## Computed minimum direct gap and electron affinity, films that contain sulfur

Below are minimum direct gap and electron affinity of 17 films that contain sulfur. All values come from r2SCAN calculations run in VASP 6.6.1.

```json
[
  {"crystal": "ReMoTe2S2(110)", "crystal structure": "Imm2", "film": "10.0 Å", "minimum direct gap (eV)": 0.41, "electron affinity (eV)": 4.43},
  {"crystal": "HgS(10-10)", "crystal structure": "wurtzite", "film": "14.4 Å", "minimum direct gap (eV)": 0.54, "electron affinity (eV)": 5.20},
  {"crystal": "Ag2S(100)", "crystal structure": "P4_32_12", "film": "4.5 Å", "minimum direct gap (eV)": 0.79, "electron affinity (eV)": 4.29},
  {"crystal": "ZrSnS4(110)", "crystal structure": "Imma", "film": "7.7 Å", "minimum direct gap (eV)": 1.19, "electron affinity (eV)": 5.25},
  {"crystal": "SnPb4Se3S2(11-20)", "crystal structure": "R-3m", "film": "8.5 Å", "minimum direct gap (eV)": 1.21, "electron affinity (eV)": 3.34},
  {"crystal": "Cd4TeS3(11-20)", "crystal structure": "R-3m", "film": "3.9 Å", "minimum direct gap (eV)": 1.41, "electron affinity (eV)": 4.03},
  {"crystal": "Ba2MgSO6(110)", "crystal structure": "Fm-3m", "film": "8.2 Å", "minimum direct gap (eV)": 1.63, "electron affinity (eV)": 3.53},
  {"crystal": "CdHgS2(100)", "crystal structure": "Pca2_1", "film": "3.6 Å", "minimum direct gap (eV)": 1.72, "electron affinity (eV)": 4.02},
  {"crystal": "PbS(001)", "crystal structure": "rock salt", "film": "11.8 Å", "minimum direct gap (eV)": 1.76, "electron affinity (eV)": 2.88},
  {"crystal": "Cd2TeS(11-20)", "crystal structure": "R3m", "film": "6.5 Å", "minimum direct gap (eV)": 1.90, "electron affinity (eV)": 3.85},
  {"crystal": "ZrSO(100)", "crystal structure": "P4/nmm", "film": "5.4 Å", "minimum direct gap (eV)": 1.98, "electron affinity (eV)": 3.93},
  {"crystal": "Zn3TeSeS(100)", "crystal structure": "Imm2", "film": "8.1 Å", "minimum direct gap (eV)": 2.01, "electron affinity (eV)": 3.53},
  {"crystal": "YbS(001)", "crystal structure": "rock salt", "film": "8.5 Å", "minimum direct gap (eV)": 2.72, "electron affinity (eV)": 2.30},
  {"crystal": "Na4SeS(101)", "crystal structure": "P4/mmm", "film": "3.8 Å", "minimum direct gap (eV)": 2.73, "electron affinity (eV)": 1.37},
  {"crystal": "MgCdS2(11-20)", "crystal structure": "R3m", "film": "8.1 Å", "minimum direct gap (eV)": 2.90, "electron affinity (eV)": 3.64},
  {"crystal": "La2SO2(10-11)", "crystal structure": "P-3m1", "film": "12.4 Å", "minimum direct gap (eV)": 3.34, "electron affinity (eV)": 1.74},
  {"crystal": "NaHS(100)", "crystal structure": "P2_1/m", "film": "11.3 Å", "minimum direct gap (eV)": 3.66, "electron affinity (eV)": 1.51}
]
```

As a rule, though not without exceptions, a crystal with a larger minimum direct gap has a smaller electron affinity. The comparison between ZrSO(100) and SnPb4Se3S2(11-20) breaks the pattern. The minimum direct gap is 1.98 eV for ZrSO(100) and 1.21 eV for SnPb4Se3S2(11-20), but the electron affinity of ZrSO(100), 3.93 eV, is larger than the 3.34 eV found for SnPb4Se3S2(11-20). The electron affinity spans 1.37 eV (Na4SeS(101)) to 5.25 eV (ZrSnS4(110)). The minimum direct gap of ZrSnS4(110) is 1.19 eV, that of SnPb4Se3S2(11-20) is 1.21 eV, nearly the same. The electron affinity is 5.25 eV for ZrSnS4(110) but 3.34 eV for SnPb4Se3S2(11-20).